Calculations with r2SCAN in VASP provided the density of states near the Fermi level, formation energy and refractive index at 193 nm of the 10 crystals of four elements in the table. Values of the mean atomic mass were obtained from the formula, not from the calculations.

```json
[
  {"crystal": "Mg2Cu2AsP (P-6m2)", "DOS within 0.2 eV of the Fermi level (states/eV per atom)": 0.078, "mean atomic mass (u)": 46.9, "formation energy (eV/atom)": -0.3997, "refractive index at 193 nm": 1.494},
  {"crystal": "TaFePb2O6 (P4/mmm)", "DOS within 0.2 eV of the Fermi level (states/eV per atom)": 0.113, "mean atomic mass (u)": 74.7, "formation energy (eV/atom)": -2.0388, "refractive index at 193 nm": 2.064},
  {"crystal": "GaInCuO4 (R3m)", "DOS within 0.2 eV of the Fermi level (states/eV per atom)": 0.159, "mean atomic mass (u)": 44.6, "formation energy (eV/atom)": -1.5773, "refractive index at 193 nm": 1.930},
  {"crystal": "SrCaRu2O6 (P4/mmm)", "DOS within 0.2 eV of the Fermi level (states/eV per atom)": 0.231, "mean atomic mass (u)": 42.6, "formation energy (eV/atom)": -2.0166, "refractive index at 193 nm": 1.863},
  {"crystal": "Co2CuPdO4 (P2/m)", "DOS within 0.2 eV of the Fermi level (states/eV per atom)": 0.254, "mean atomic mass (u)": 44.0, "formation energy (eV/atom)": -1.0965, "refractive index at 193 nm": 1.738},
  {"crystal": "Co2CuPtO4 (P2/m)", "DOS within 0.2 eV of the Fermi level (states/eV per atom)": 0.269, "mean atomic mass (u)": 55.1, "formation energy (eV/atom)": -1.0897, "refractive index at 193 nm": 1.628},
  {"crystal": "Zr2TiTaN2 (Amm2)", "DOS within 0.2 eV of the Fermi level (states/eV per atom)": 0.418, "mean atomic mass (u)": 73.2, "formation energy (eV/atom)": -1.3034, "refractive index at 193 nm": 1.911},
  {"crystal": "Zr2HfTiN2 (Amm2)", "DOS within 0.2 eV of the Fermi level (states/eV per atom)": 0.453, "mean atomic mass (u)": 72.8, "formation energy (eV/atom)": -1.4031, "refractive index at 193 nm": 2.015},
  {"crystal": "Zr2TiMoN2 (Amm2)", "DOS within 0.2 eV of the Fermi level (states/eV per atom)": 0.526, "mean atomic mass (u)": 59.0, "formation energy (eV/atom)": -1.1827, "refractive index at 193 nm": 1.821},
  {"crystal": "Cu2PdPtO4 (P2/m)", "DOS within 0.2 eV of the Fermi level (states/eV per atom)": 0.737, "mean atomic mass (u)": 61.6, "formation energy (eV/atom)": -0.5838, "refractive index at 193 nm": 1.052}
]
```

The formation energy tends to decrease as the refractive index at 193 nm increases: crystals whose refractive index at 193 nm is higher mostly have a lower formation energy. One deviation concerns Zr2HfTiN2 and SrCaRu2O6: with 2.015 against 1.863, Zr2HfTiN2 has the higher refractive index at 193 nm, yet its formation energy, -1.4031 eV/atom, is higher than the -2.0166 eV/atom of SrCaRu2O6.